We use GPAW 26.7.0 to calculate, with r2SCAN, the band gap and formation energy of 18 crystals of space group R3. The table collects the results. The mean atomic mass does not come from the calculations. It follows from the formula.

| crystal | mean atomic mass (u) | band gap (eV) | formation energy (eV/atom) |
|---|---|---|---|
| Ge5Sn3 | 89.9 | 0.000 | 0.2052 |
| Cu3Au2PdSn6 | 116.9 | 0.000 | -0.1336 |
| CuPdSn2 | 101.8 | 0.000 | -0.2435 |
| Co3PdSi4 | 49.4 | 0.000 | -0.3633 |
| Ru4SiGe3 | 81.3 | 0.178 | -0.3646 |
| Ni6IrRuSi6Ge2 | 60.0 | 0.000 | -0.3717 |
| TiNi8Si6Ge | 47.4 | 0.000 | -0.3717 |
| Co6NiPdSi8 | 46.5 | 0.000 | -0.4107 |
| Al9Co4Ni2 | 39.7 | 0.000 | -0.4583 |
| Ru4Si3Ge | 70.1 | 0.240 | -0.5385 |
| Cd3Se2S | 87.9 | 1.171 | -0.7734 |
| K6NbPSe8 | 61.9 | 2.237 | -1.1744 |
| CsHgAs3O6 | 59.5 | 1.958 | -1.1952 |
| CsCdAs3O6 | 51.5 | 3.042 | -1.3442 |
| ZnSn2PbO6 | 60.6 | 1.351 | -1.5815 |
| CaCdSn2O6 | 48.6 | 2.517 | -2.0708 |
| InCuSi2O6 | 33.1 | 0.630 | -2.1027 |
| BaSrScNbO6 | 45.9 | 3.380 | -3.4122 |

Where the band gap is larger, the formation energy tends to be lower. The tendency fails for Ru4SiGe3 against Al9Co4Ni2: the band gap of Ru4SiGe3 is larger (0.178 eV versus 0.000 eV), and still its formation energy is higher (-0.3646 eV/atom versus -0.4583 eV/atom). We find a further counterexample in K6NbPSe8 and InCuSi2O6. The band gap of K6NbPSe8 is larger (2.237 eV compared with 0.630 eV), but the formation energy of K6NbPSe8 is higher than that of InCuSi2O6, at -1.1744 eV/atom against -2.1027 eV/atom. If we take the 6 crystals that contain oxygen, their band gap averages 2.146 eV. The rest average 0.319 eV.